# Change in volume per atom and distance to the site's neighbours of point defects in crystals that contain sulfur

The table lists change in volume per atom and distance to the site's neighbours for 15 point defects in crystals that contain sulfur. All values were calculated with PET-OMAD-S+D3(BJ) in UPET 0.3.1.

| crystal | crystal structure | defect | change in volume (%) | mean distance to neighbours (Å) |
|---|---|---|---|---|
| WS2 | P6_3/mmc | Te-doped, cell of 24 atoms | 3.35 | 2.683 |
| W2SeS3 | R3m | Sb-doped, cell of 24 atoms | 2.88 | 2.715 |
| Cd4Hg2SeS5 | Cm | Te-doped, cell of 36 atoms | 1.74 | 2.737 |
| CuInS2 | I-42d | Se-doped, cell of 32 atoms | 1.68 | 2.629 |
| MoS2 | P6_3/mmc | 25% As | 1.15 | 2.579 |
| MoSeS | P3m1 | I-doped, cell of 36 atoms | 1.11 | 2.704 |
| Mo2SeS3 | Pmn2_1 | As-doped, cell of 24 atoms | 0.53 | 2.545 |
| Mg2SeS | R3m | Cl-doped, cell of 32 atoms | 0.17 | 2.597 |
| ZnCu2GeS4 | Pmn2_1 | Ga-doped, cell of 32 atoms | 0.02 | 2.258 |
| GaS | R-3m | Zn-doped, +2.4% biaxial strain in the (0001) plane, cell of 28 atoms | -0.68 | 2.376 |
| W4Se5S3 | P3m1 | N-doped, cell of 36 atoms | -0.98 | 2.024 |
| Zn4Cd8Te4Se5S3 | P1 | 6.25% Au | -1.06 | 2.654 |
| Cd5Se2S3 | I-4m2 | 10% Ag | -1.07 | 2.503 |
| MgCdTeS | Cm | 25% Al, −0.5% biaxial strain in the (11-20) plane | -1.10 | 2.541 |
| Zn3Hg2S5 | R3m | N-doped, cell of 30 atoms | -3.53 | 1.942 |

- In this table, a larger distance to the site's neighbours tends to go with a larger change in volume per atom. The tendency has exceptions.
- The tendency does not hold for every pair. For Zn4Cd8Te4Se5S3 with 6.25% Au, the distance to the site's neighbours is larger than for As-doped Mo2SeS3 (2.654 Å and 2.545 Å), but the change in volume per atom is smaller (-1.06 % and 0.53 %).
- The largest change in volume per atom in the table is that of Te-doped WS2, 3.35 %. The smallest is that of N-doped Zn3Hg2S5, -3.53 %.